I calculated minimum direct gap, ionisation energy and electron affinity for 6 sheets that contain magnesium with PBEsol+D3(BJ), using GPAW 26.7.0. The results are collected in the table below. Before these calculations, I had relaxed the crystal structures with PBE+D3(BJ).

| crystal | form | minimum direct gap (eV) | ionisation energy (eV) | electron affinity (eV) |
|---|---|---|---|---|
| MgGeBr6 | single layer | 1.50 | 6.9 | 5.442 |
| MgCdCl4 | single layer | 4.11 | 7.9 | 3.815 |
| Mg2BrCl3 | 2 layers | 5.43 | 8.1 | 2.712 |
| MgZnBr4 | 3 layers | 3.41 | 7.1 | 3.776 |
| MgHgI4 | single layer | 2.01 | 6.2 | 4.211 |
| MgZnCl4 | 3 layers | 4.29 | 7.9 | 3.657 |

I find the highest ionisation energy for Mg2BrCl3 (8.1 eV) and the lowest for MgHgI4 (6.2 eV). On the whole, a higher ionisation energy goes with a larger minimum direct gap in this table. An exception is MgGeBr6: its ionisation energy (6.9 eV) is higher than that of MgHgI4 (6.2 eV), yet its minimum direct gap (1.50 eV) is smaller than that of MgHgI4 (2.01 eV). For the 3 crystals that contain chlorine, the ionisation energy averages 8.0 eV. For all other crystals in the table it averages 6.7 eV.